This table holds Young's modulus, elastic constant C44 and longitudinal speed of sound of 10 crystals that contain lanthanum, each computed with PET-MAD-S 1.6 using UPET.

```
crystal              Young's modulus (GPa)  C44 (GPa)  longitudinal speed of sound (km/s)
LaAl8Cu4 (I4/mmm)                      139       53.2                                 5.7
LaRu3B2 (P6/mmm)                       222       82.5                                 5.6
LaO (rock salt)                        159       49.1                                 5.1
La3AlC (Pm-3m)                         104       38.5                                 4.7
LaAs (rock salt)                       108       32.5                                 4.5
LaSe (rock salt)                        87       18.1                                 4.4
La4SbAs3 (Pm-3m)                        97       29.2                                 4.3
La3TlC (Pm-3m)                         103       38.5                                 4.0
LaPt2 (cubic Laves)                    107       52.4                                 3.5
La3Pt3Sb4 (I-43d)                       81       32.8                                 3.4
```

The Young's modulus ranges from 81 GPa for La3Pt3Sb4 to 222 GPa for LaRu3B2. Crystals with a higher longitudinal speed of sound mostly have a higher Young's modulus. LaSe and LaPt2 run against this: LaSe has the higher longitudinal speed of sound (4.4 km/s against 3.5 km/s), yet its Young's modulus is lower, 87 GPa against 107 GPa.